## Calculated maximum atomic spin moment, work function and density of states near the Fermi level of sheets that contain vanadium

We calculate the maximum atomic spin moment, work function and density of states near the Fermi level of 6 sheets that contain vanadium with LDA, using CP2K, and collect the results in the table below. A separate PBE+D3(BJ) relaxation fixed the crystal structures before this step.

| crystal | max. spin moment of an atom (μB) | work function (eV) | DOS within 0.2 eV of the Fermi level (states/eV per atom) |
|---|---|---|---|
| VSn2S6 | 1.12 | 6.121 | 0.3 |
| VSnSe4 | 1.08 | 5.603 | 0.5 |
| VS2 | 0.76 | 6.152 | 0.6 |
| V2CO2 | 0.45 | 5.799 | 0.8 |
| VBrO | 2.11 | 5.227 | 0.8 |
| VClO | 2.10 | 5.391 | 0.8 |

Of all entries, VS2 shows the largest work function (6.152 eV) and VBrO the smallest (5.227 eV). As the maximum atomic spin moment rises, the work function tends to fall. VSn2S6 does not fit this tendency: its maximum atomic spin moment is larger than that of VSnSe4 (1.12 μB against 1.08 μB), yet its work function is larger, 6.121 eV against 5.603 eV. Averaged over the 3 crystals that contain oxygen, the work function comes to 5.472 eV. The other crystals give a mean of 5.959 eV.